Density of states near the Fermi level, defect formation energy and maximum shift of a host atom for a set of nitrogen interstitials in crystals that contain silicon

Calculations with PBEsol in the unnamed code were performed for 14 nitrogen interstitials in crystals that contain silicon, and the resulting density of states near the Fermi level, defect formation energy and maximum shift of a host atom are collected in the table below.

| crystal | crystal structure | defect | DOS within 0.4 eV of the Fermi level (states/eV per atom) | defect formation energy (eV) | max. shift of a host atom (Å) |
|---|---|---|---|---|---|
| Sc4Ir7Si6 | Im-3m | N interstitial, cell of 35 atoms | 0.39 | 0.760 | 0.22 |
| HfTa2Si6 | C222 | N interstitial, cell of 37 atoms | 0.28 | 0.734 | 0.30 |
| Pt2SiGe | P2_1/m | N interstitial, cell of 33 atoms | 0.26 | 1.938 | 0.47 |
| NiPdSi2 | Pmn2_1 | N interstitial, cell of 33 atoms | 0.27 | 1.528 | 0.76 |
| ZrTiSi2 | Pmn2_1 | N interstitial, cell of 33 atoms | 0.38 | -0.024 | 0.15 |
| CoNi3Si8 | Cmmm | N interstitial, cell of 25 atoms | 0.20 | 1.830 | 0.32 |
| La2AuPt3Si4 | Amm2 | N interstitial, cell of 31 atoms | 0.39 | 0.182 | 0.21 |
| NiSi | P2_13 | N interstitial, cell of 33 atoms | 0.34 | 1.439 | 0.58 |
| ThPt2Si2 | Immm | N interstitial, −1.2% biaxial strain in the (100) plane, cell of 26 atoms | 0.46 | 0.846 | 0.37 |
| NbSi2 | P6_422 | N interstitial, cell of 28 atoms | 0.30 | 1.462 | 0.32 |
| PdPt3Si4 | Pm | N interstitial, cell of 33 atoms | 0.22 | 1.205 | 0.61 |
| PtIrSiGe | Pmc2_1 | N interstitial, cell of 33 atoms | 0.20 | 2.537 | 0.41 |
| Ta2W2Si7Ge | Cm | N interstitial, cell of 37 atoms | 0.26 | 1.664 | 0.15 |
| SrAuSi3 | I4mm | N interstitial, +0.75% biaxial strain in the (001) plane, cell of 26 atoms | 0.28 | -0.197 | 0.41 |

The 3 crystals that contain germanium have a mean density of states near the Fermi level of 0.24 states/eV per atom, the others one of 0.32 states/eV per atom. As a rule, the crystals with the higher defect formation energy are those with the lower density of states near the Fermi level. The N interstitial in ThPt2Si2 and the N interstitial in SrAuSi3 run against this tendency. Although the N interstitial in ThPt2Si2 has the higher defect formation energy (0.846 eV, compared with -0.197 eV for the N interstitial in SrAuSi3), its density of states near the Fermi level of 0.46 states/eV per atom is higher than the 0.28 states/eV per atom of the N interstitial in SrAuSi3.

All defects were treated as neutral. Their energies are given for atoms exchanged with the pure elements.